## Distance to the site's neighbours and change in volume per atom of point defects in crystals that contain germanium: calculated values

The values in the table are the distance to the site's neighbours and change in volume per atom of 15 point defects in crystals that contain germanium, each calculated with PET-OMat-S in UPET 0.3.1.

```
crystal	crystal structure	defect	mean distance to neighbours (Å)	change in volume (%)
Ge3N4	I-43d	Se-doped, cell of 28 atoms	2.33	5.4
SiGe5	P-3m1	10% In	2.68	3.5
Si3Ge2O10	C2	In-doped, cell of 30 atoms	2.06	3.0
Si2Ge9C	P3m1	Bi-doped, cell of 36 atoms	2.72	2.9
Zn2Cd2SiGeS8	C2/m	Sb-doped, cell of 56 atoms	2.69	1.3
SiGe	zinc blende	12.5% Ga	2.44	1.2
SiGe9	R3m	Al-doped, cell of 40 atoms	2.48	0.5
Hf5Ge3	P6_3/mcm	Zr-doped, cell of 32 atoms	3.23	0.2
Si7Ge4C	Cm	25% Ga	2.42	0.0
Ta5Ge3	I4/mcm	8.33% As	2.81	0.0
HfGeO4	I4_1/a	25% Al	1.81	-0.1
W4Si5Ge3	Amm2	25% Mo	2.66	-0.1
NiGe	Pnma	12.5% Fe	2.57	-0.4
Si2Ge3Sn5	R3m	6.67% Al	2.55	-1.7
GeTe	R3m	Re-doped, cell of 54 atoms	2.78	-1.8
```

No crystal in the table exceeded the change in volume per atom of Se-doped Ge3N4, which came to 5.4 %, and none fell below the -1.8 % of Re-doped GeTe. No clear link between the distance to the site's neighbours and the change in volume per atom emerged from these values.